# Calculated density, formation energy and mean nearest-neighbour distance for crystals that contain bismuth

This file holds density, formation energy and mean nearest-neighbour distance for 13 crystals that contain bismuth. The values come from HSE06 calculations run in the unnamed plane-wave code. Note on mean atomic mass: it is derived from the formula alone.

```
crystal	structure	density (g/cm³)	formation energy (eV/atom)	mean nearest-neighbour distance (Å)	mean atomic mass (u)
Ba2SrCaCu4Bi4	C2/m	7.197	-0.69	2.958	124.4
CrBiO3	R3c	8.618	-1.70	2.038	61.8
AlGa3Bi3As	Pmm2	6.590	-0.12	2.656	117.3
Bi7Sb	R3m	9.240	0.00	3.017	198.1
NbBiO4	Cmc2_1	7.249	-2.12	1.997	61.0
Sc2BiSbS4	C2	4.717	-1.34	2.590	68.6
AlGa3Bi3N	Pmm2	7.239	0.12	2.482	109.6
AlGa3Bi3P	Pmm2	6.467	-0.10	2.624	111.8
Ba2TaBiO6	C2/m	8.053	-2.58	2.167	76.1
LuAl2BiO6	P4/mmm	8.742	-2.61	2.001	53.4
Ba2SrCaAg4Bi4	C2/m	7.445	-0.74	3.071	139.1
Bi2SeO6	Ccce	7.885	-0.95	1.941	65.9
BiSb	R3m	8.143	-0.01	2.985	165.4
```

The largest mean nearest-neighbour distance belongs to Ba2SrCaAg4Bi4 (3.071 Å). The smallest mean nearest-neighbour distance belongs to Bi2SeO6 (1.941 Å). In most cases, the mean nearest-neighbour distance is larger where the mean atomic mass is higher. This is a tendency, not a rule. One exception is Bi2SeO6. It has a higher mean atomic mass than LuAl2BiO6 (65.9 u against 53.4 u), but its mean nearest-neighbour distance is smaller (1.941 Å against 2.001 Å).